This entry records shear modulus and elastic constant C12 of 13 crystals of space group R3. The values were calculated with PET-OMat-S, using UPET.

```
crystal,shear modulus (GPa),C12 (GPa)
Sc2AlGaO6,86.4,157.0
Ti2RuBiO6,49.5,154.7
HfTi2MnO6,64.4,148.9
Co3Ni3Pd,82.8,120.4
IrRu3Ge4,53.7,120.0
Fe3PdIr3,90.5,118.5
CoNi2TeO6,71.0,117.2
Ru4SiC3,39.0,112.9
Al4Ni3Pt,80.8,104.9
Si5SnC6,158.9,99.9
SrFeReAsO6,14.3,91.9
Si11C,63.1,55.2
Li2HfMoO6,72.7,45.6
```

The data gave no sign of a clear link between elastic constant C12 and shear modulus. The highest elastic constant C12 was found for Sc2AlGaO6, at 157.0 GPa. The lowest elastic constant C12 was that of Li2HfMoO6, at 45.6 GPa.